The table lists the minimum direct gap and ionisation energy of 11 films with (11-20) faces. All values were calculated with PBE in VASP. For the structures, an earlier relaxation with PBEsol was used.

\begin{tabular}{lrrrr}
\hline
crystal & crystal structure & film & minimum direct gap (eV) & ionisation energy (eV) \\
\hline
Ge2Sn(11-20) & P3m1 & 6.3 Å, H-capped & 1.32 & 4.59 \\
Zn2Cd3Se2S3(11-20) & R3m & 4.1 Å & 2.22 & 5.87 \\
Si2Ge(11-20) & P-3m1 & 7.8 Å, H-capped & 1.20 & 4.66 \\
Al2BAs3(11-20) & P3m1 & 9.5 Å & 0.76 & 4.97 \\
AlH3(11-20) & R-3c & 6.6 Å & 2.82 & 6.28 \\
InN(11-20) & wurtzite & 7.1 Å & 0.66 & 5.32 \\
Ga3Sb2As(11-20) & P3m1 & 8.5 Å & 0.92 & 4.62 \\
Al2BiAs(11-20) & P3m1 & 8.5 Å & 1.12 & 4.71 \\
Si7C(11-20) & P3m1 & 9.1 Å & 0.66 & 4.93 \\
AlInTeC(11-20) & R3m & 7.7 Å & 1.07 & 4.85 \\
AlBP2(11-20) & P3m1 & 7.0 Å & 1.19 & 5.23 \\
\hline
\end{tabular}

In this table, no clear relation is seen between ionisation energy and minimum direct gap. Of all entries, the ionisation energy of AlH3(11-20) is highest (6.28 eV). That of Ge2Sn(11-20) is lowest (4.59 eV).